Listed: effective hole mass and band gap of 11 crystals that contain hydrogen. All values were calculated with PBEsol in Quantum ESPRESSO.

\begin{tabular}{lrrr}
\hline
crystal & structure & hole mass (mₑ) & band gap (eV) \\
\hline
SrGaGeH & P3m1 & 0.2 & 0.4 \\
Rb4TiPtH12 & P-3m1 & 0.9 & 0.8 \\
CaLiH3 & cubic perovskite & 0.3 & 1.1 \\
Li3AgH4 & R-3m & 0.2 & 1.1 \\
Mg3CdH6F2 & Amm2 & 0.9 & 2.6 \\
KH & rock salt & 1.1 & 3.2 \\
K3ZnH5 & I4/mcm & 1.5 & 3.5 \\
MgHF & half-Heusler & 0.8 & 4.1 \\
Na2ScH4ClO4 & P4/nmm & 4.4 & 4.5 \\
Li4HCl3 & Pm-3m & 1.5 & 4.7 \\
Ca2MgP2H4O10 & P-1 & 2.9 & 5.6 \\
\hline
\end{tabular}

Where the effective hole mass is larger, the band gap is mostly larger too. An exception is KH: its effective hole mass is larger than that of MgHF (1.1 mₑ against 0.8 mₑ), yet its band gap is smaller (3.2 eV against 4.1 eV).